This table covers 7 crystals of space group F-43m and gives entropy at 298 K and bulk modulus for each. The values come from PET-OMAD-S calculations run in UPET 0.3.1.

```
crystal  entropy at 298 K (J/(K·mol of atoms))  bulk modulus (GPa)
Li2AlRh                                     23                84.6
Li2AgPb                                     38                44.0
Li2AuGe                                     31                70.4
Li2AgGe                                     30                58.1
Li2CuGe                                     26                64.9
Li2PtSb                                     32                84.4
Li2InAg                                     33                48.9
```

The entropy at 298 K of Li2AgPb is the highest here, at 38 J/(K·mol of atoms). That of Li2AlRh is the lowest, at 23 J/(K·mol of atoms). Crystals with a higher entropy at 298 K tend to have a lower bulk modulus.

Li2PtSb and Li2AgGe go against this. Li2PtSb has the higher entropy at 298 K (32 J/(K·mol of atoms) against 30 J/(K·mol of atoms)) but the higher bulk modulus (84.4 GPa against 58.1 GPa). Going down a group gives Li2CuGe 26 J/(K·mol of atoms), Li2AgGe 30 J/(K·mol of atoms), Li2AuGe 31 J/(K·mol of atoms). The entropy at 298 K goes up every time. The 3 crystals that contain silver have a mean entropy at 298 K of 34 J/(K·mol of atoms). The others average 28 J/(K·mol of atoms).